For 9 crystals that contain arsenic we calculated the minimum direct gaps with PW91, running Elk, and the results are summarised below. Relaxation of the structures had been done with PBEsol ahead of these runs. The mean atomic mass follows from the formula alone and needs no calculation.

| crystal | structure | mean atomic mass (u) | minimum direct gap (eV) |
|---|---|---|---|
| CaCd2As2 | P-3m1 | 82.95 | 0.326 |
| GaAs | zinc blende | 72.32 | 0.427 |
| GaAs | wurtzite | 72.32 | 0.430 |
| Al2SbAs | P-4m2 | 62.66 | 0.714 |
| B2SbAs | P3m1 | 54.58 | 1.063 |
| B2SbAs | P-4m2 | 54.58 | 0.908 |
| Al3SbAsP | P3m1 | 51.43 | 0.690 |
| AlAs | zinc blende | 50.95 | 1.942 |
| Al3As2P | P3m1 | 43.63 | 2.161 |

Of these crystals, Al3As2P has the largest minimum direct gap, at 2.161 eV, whilst CaCd2As2 has the smallest minimum direct gap, at 0.326 eV. On the whole, the minimum direct gap is smaller where the mean atomic mass is higher.

The tendency does not hold for B2SbAs (P3m1) against Al3SbAsP: the mean atomic mass is higher for B2SbAs (P3m1) (54.58 u against 51.43 u), whereas its minimum direct gap is larger (1.063 eV against 0.690 eV). Of the crystals listed, 4 contain aluminium. Their mean minimum direct gap is 1.377 eV, compared with 0.631 eV for the rest. Although their mean atomic masses are close, at 51.43 u for Al3SbAsP and 50.95 u for AlAs, the minimum direct gaps differ clearly: 0.690 eV against 1.942 eV.